Using PBE calculations run in Quantum ESPRESSO 7.5, the maximum zone-centre phonon frequency without LO shift, volume per atom and minimum direct gap were determined for 13 crystals that contain potassium. The results are shown below.

| crystal | structure | max. phonon at Γ, no LO shift (cm⁻¹) | volume per atom (Å³) | minimum direct gap (eV) |
|---|---|---|---|---|
| K2PtH6 | Fm-3m | 2080.2 | 15.3 | 4.1 |
| K3Sb | Fm-3m | 115.0 | 38.4 | 0.7 |
| KNbO3 | Amm2 | 604.9 | 13.4 | 3.1 |
| KNaF2 | R-3m | 273.6 | 16.3 | 5.9 |
| KYS2 | R-3m | 264.5 | 26.2 | 3.0 |
| K3BrCl2 | Immm | 137.3 | 34.1 | 4.6 |
| KSrBr3 | P4/mbm | 164.2 | 39.8 | 4.0 |
| K2NaAlF6 | Fm-3m | 551.9 | 14.1 | 6.8 |
| K2PdC2 | P-3m1 | 1836.4 | 24.4 | 1.4 |
| KAlF4 | I-4m2 | 762.5 | 16.8 | 6.4 |
| K2CdSe2O6 | R-3m | 777.0 | 17.0 | 3.8 |
| KZnP | P6_3/mmc | 310.2 | 24.7 | 0.9 |
| KPb2PCl2 | P-6m2 | 225.6 | 29.9 | 0.5 |

Sorting the crystals by volume per atom reveals a general tendency for the maximum zone-centre phonon frequency without LO shift to be lower where the volume per atom is larger. A counterexample is provided by K2PdC2, whose volume per atom of 24.4 Å³ is larger than the 14.1 Å³ of K2NaAlF6, while its maximum zone-centre phonon frequency without LO shift of 1836.4 cm⁻¹ is higher than that of K2NaAlF6, which is 551.9 cm⁻¹. The volume per atom is nearly identical for K2PdC2 and KZnP, at 24.4 Å³ and 24.7 Å³, but their maximum zone-centre phonon frequency without LO shift differs markedly, being 1836.4 cm⁻¹ and 310.2 cm⁻¹ respectively. Because PBE usually gives slightly larger volumes than measured, the densities it yields are slightly too low.